Calculated layer spacing, energy above the bulk and mean nearest-neighbour distance for sheets that contain lead

We run PET-MAD-S 1.6+D3(BJ) calculations in UPET on 10 sheets that contain lead and collect their layer spacing, energy above the bulk and mean nearest-neighbour distance in the table below.

| crystal | form | layer spacing (Å) | energy above the bulk (J/m²) | mean nearest-neighbour distance (Å) |
|---|---|---|---|---|
| MgPb3I8 | 2 layers | 7.028 | 0.183 | 3.1065 |
| SnPb3I8 | 2 layers | 7.049 | 0.183 | 3.2183 |
| PbI2 | 4 layers | 7.070 | 0.187 | 3.2402 |
| TiPbCl6 | 2 layers | 5.467 | 0.187 | 2.4099 |
| HgPbTe2 | 2 layers | 8.170 | 0.241 | 2.8882 |
| ZnPbTeSe | 4 layers | 8.142 | 0.284 | 2.6814 |
| SiPbCS | 2 layers | 7.997 | 0.288 | 2.0271 |
| SnPbO2 | 4 layers | 5.063 | 0.411 | 2.2521 |
| CdPb3O4 | 2 layers | 8.920 | 0.443 | 2.2836 |
| SnPb3O4 | 2 layers | 5.936 | 0.497 | 2.1878 |

Sorting by layer spacing doesn't sort the crystals by mean nearest-neighbour distance in any clear way. We get a mean layer spacing of 6.016 Å for the 3 crystals that contain tin and 7.542 Å for all the others.

CdPb3O4 has the largest layer spacing in the table, 8.920 Å, and SnPbO2 has the smallest, 5.063 Å. ZnPbTeSe and SiPbCS have almost the same layer spacing, 8.142 Å and 7.997 Å, but their mean nearest-neighbour distance differs clearly: 2.6814 Å against 2.0271 Å.